The table lists birefringence, band gap, maximum zone-centre phonon frequency without LO shift and volume per atom for 17 crystals that contain lead, calculated with r2SCAN in the unnamed code.

| crystal | birefringence, extraordinary less ordinary index | band gap (eV) | max. phonon at Γ, no LO shift (cm⁻¹) | volume per atom (Å³) |
|---|---|---|---|---|
| Ca3PbF8 (Pm-3m) | 0.0000 | 5.5 | 397.09 | 14.4 |
| PbF2 (fluorite) | 0.0000 | 4.9 | 249.66 | 17.3 |
| PbClF (P4/nmm) | -0.1269 | 3.9 | 293.24 | 20.4 |
| HfPbO3 (R3m) | -0.0370 | 3.5 | 572.50 | 14.4 |
| PbZrO3 (cubic perovskite) | 0.0000 | 2.9 | 546.30 | 14.4 |
| Ba2ZrPbO6 (Fm-3m) | 0.0000 | 2.8 | 750.06 | 15.3 |
| HfTiPb2O6 (I4mm) | -0.0510 | 2.6 | 816.17 | 13.4 |
| PbSb2O6 (P-31m) | -0.0465 | 2.6 | 658.66 | 14.7 |
| PbF3 (Fm-3m) | 0.0000 | 2.4 | 506.16 | 22.7 |
| CaTi2PbO6 (P4mm) | -0.1459 | 2.4 | 857.36 | 12.3 |
| BaPb3O4 (I4mm) | -0.1586 | 2.3 | 466.04 | 21.4 |
| SnPbO3 (cubic perovskite) | 0.0000 | 2.2 | 683.90 | 13.5 |
| PbTiO3 (P4mm) | -0.0639 | 2.1 | 741.31 | 13.2 |
| CaPbO3 (R-3) | -0.1847 | 2.0 | 552.62 | 14.5 |
| LiPbBO4 (I-4) | 0.0776 | 1.8 | 909.67 | 11.6 |
| SiPb2O4 (I4/mmm) | -0.2574 | 1.7 | 690.92 | 13.0 |
| PbTe (rock salt) | 0.0000 | 1.1 | 19.56 | 34.9 |

The values of birefringence and band gap in the table are not related in a clear way. The highest birefringence in the table belongs to LiPbBO4 (0.0776), the lowest to SiPb2O4 (-0.2574). Synthesizability is outside the scope of these calculations, and some of the crystals exist only on paper.